I calculated the transverse speed of sound, density, Poisson's ratio and bulk modulus of 8 crystals of space group Fm-3m with PBEsol, using GPAW 26.7.0, and put the results in the table below.

| crystal | transverse speed of sound (km/s) | density (g/cm³) | Poisson's ratio | bulk modulus (GPa) |
|---|---|---|---|---|
| BaCa3 | 1.89 | 2.43 | 0.263 | 15 |
| Cs2NaSbCl6 | 1.78 | 3.39 | 0.279 | 21 |
| K2NbSbO6 | 4.82 | 5.16 | 0.223 | 176 |
| Y6GaInC2 | 3.52 | 5.46 | 0.183 | 84 |
| Cs2GaAgF6 | 1.64 | 5.47 | 0.371 | 52 |
| Sr2ZnTeO6 | 3.44 | 6.19 | 0.279 | 142 |
| Ba2BiPO6 | 3.14 | 7.52 | 0.288 | 150 |
| Ba2WMoO6 | 3.43 | 8.28 | 0.281 | 190 |

Of all the entries, Ba2WMoO6 comes out with the highest density (8.28 g/cm³), while the lowest density belongs to BaCa3 (2.43 g/cm³). Crystals with a higher density mostly have a higher bulk modulus as well, though not in every case.

It doesn't hold for every pair. For Cs2GaAgF6 I get a density of 5.47 g/cm³ and a bulk modulus of 52 GPa, for K2NbSbO6 a density of 5.16 g/cm³ and a bulk modulus of 176 GPa, so Cs2GaAgF6 has the higher density but its bulk modulus is lower. Averaged over the 4 crystals that contain oxygen, the density is 6.79 g/cm³. For the rest it is 4.19 g/cm³.